## Calculated volume per atom and density for crystals of three elements

We use Quantum ESPRESSO to calculate, with PBE, the volume per atom and density of 11 crystals of three elements. The table collects the results. Measured volumes are usually slightly smaller than those from PBE, so the calculated densities are slightly too low.

| crystal | structure | volume per atom (Å³) | density (g/cm³) |
|---|---|---|---|
| KPbP | Imma | 28.622 | 5.36 |
| CsLiF2 | P4/mmm | 22.034 | 3.35 |
| ScAuGe | P4_2/mmc | 21.641 | 8.05 |
| Al6CuIr | P-6m2 | 15.626 | 5.55 |
| B3Sb2N | P3m1 | 14.576 | 5.51 |
| NaW3O9 | P6/mmm | 14.224 | 6.45 |
| WTeO6 | P4mm | 14.060 | 6.01 |
| MnCoGe | P6_3/mmc | 12.334 | 8.37 |
| Hf2CN | P-3m1 | 12.215 | 13.02 |
| CoNiCu2 | Pmm2 | 11.393 | 8.92 |
| NbMnB | P-62m | 11.138 | 7.88 |

Crystals with a larger volume per atom mostly have a lower density. The tendency fails for ScAuGe against WTeO6: the volume per atom of ScAuGe is larger (21.641 Å³ versus 14.060 Å³), and still its density is higher (8.05 g/cm³ versus 6.01 g/cm³). We see that ScAuGe is denser than WTeO6 despite the larger volume per atom. Its atoms weigh 105 u on average, while those of WTeO6 weigh 51 u. Because density is mass per atom divided by volume per atom, the heavier atoms decide the outcome. Another exception appears when we compare MnCoGe with NbMnB. Although MnCoGe shows the larger volume per atom (12.334 Å³ against 11.138 Å³ for NbMnB), its density is higher, with 8.37 g/cm³ against 7.88 g/cm³. Density divides the mean atomic mass by the volume per atom. For MnCoGe the mass is 62 u, for NbMnB it is 53 u. This higher mass is why MnCoGe is the denser of the two, even with its larger volume per atom. The volume per atom hardly separates CsLiF2 (22.034 Å³) from ScAuGe (21.641 Å³), but the density does, with 3.35 g/cm³ against 8.05 g/cm³. The volume per atom ranges from 11.138 Å³ for NbMnB to 28.622 Å³ for KPbP.